Here I report calculated work function and density of states near the Fermi level for 13 films with (0001) faces. All values come from PBEsol calculations carried out in VASP 6.6.1. All structures were relaxed with PBE prior to the calculations reported here.

```json
[
  {"crystal": "CuS(0001)", "crystal structure": "P6_3/mmc", "film": "22.0 Å", "work function (eV)": 3.828, "DOS within 0.2 eV of the Fermi level (states/eV per atom)": 0.3},
  {"crystal": "NbAlC2(0001)", "crystal structure": "–", "film": "9 Å, Al at the surface", "work function (eV)": 5.000, "DOS within 0.2 eV of the Fermi level (states/eV per atom)": 0.3},
  {"crystal": "TaNbC2(0001)", "crystal structure": "–", "film": "9 Å, Ta at the surface", "work function (eV)": 3.745, "DOS within 0.2 eV of the Fermi level (states/eV per atom)": 0.4},
  {"crystal": "TaSi2(0001)", "crystal structure": "P6_222", "film": "13.2 Å", "work function (eV)": 4.293, "DOS within 0.2 eV of the Fermi level (states/eV per atom)": 0.7},
  {"crystal": "TiW4(0001)", "crystal structure": "R-3m", "film": "13.8 Å", "work function (eV)": 4.166, "DOS within 0.2 eV of the Fermi level (states/eV per atom)": 0.7},
  {"crystal": "Fe3Co2(0001)", "crystal structure": "R-3m", "film": "12.3 Å", "work function (eV)": 4.468, "DOS within 0.2 eV of the Fermi level (states/eV per atom)": 0.8},
  {"crystal": "NbGe2(0001)", "crystal structure": "P6_222", "film": "9.1 Å", "work function (eV)": 4.309, "DOS within 0.2 eV of the Fermi level (states/eV per atom)": 0.9},
  {"crystal": "Nb2Mn(0001)", "crystal structure": "–", "film": "11 Å, Nb at the surface", "work function (eV)": 3.506, "DOS within 0.2 eV of the Fermi level (states/eV per atom)": 1.0},
  {"crystal": "ZrNb3Mn2(0001)", "crystal structure": "–", "film": "11 Å, Zr at the surface", "work function (eV)": 2.801, "DOS within 0.2 eV of the Fermi level (states/eV per atom)": 1.0},
  {"crystal": "ZnPd3(0001)", "crystal structure": "P6_3/mmc", "film": "9.0 Å", "work function (eV)": 4.990, "DOS within 0.2 eV of the Fermi level (states/eV per atom)": 1.1},
  {"crystal": "Fe3Ni2(0001)", "crystal structure": "R-3m", "film": "4.1 Å", "work function (eV)": 4.769, "DOS within 0.2 eV of the Fermi level (states/eV per atom)": 1.2},
  {"crystal": "NbCo3(0001)", "crystal structure": "P6_3/mmc", "film": "8.3 Å", "work function (eV)": 5.052, "DOS within 0.2 eV of the Fermi level (states/eV per atom)": 1.9},
  {"crystal": "Lu(0001)", "crystal structure": "hcp", "film": "21.9 Å", "work function (eV)": 3.438, "DOS within 0.2 eV of the Fermi level (states/eV per atom)": 2.1}
]
```

I find no clear relation between the work function and the density of states near the Fermi level in this set. In terms of work function, NbCo3(0001) (5.052 eV) and ZrNb3Mn2(0001) (2.801 eV) mark the two ends of the set.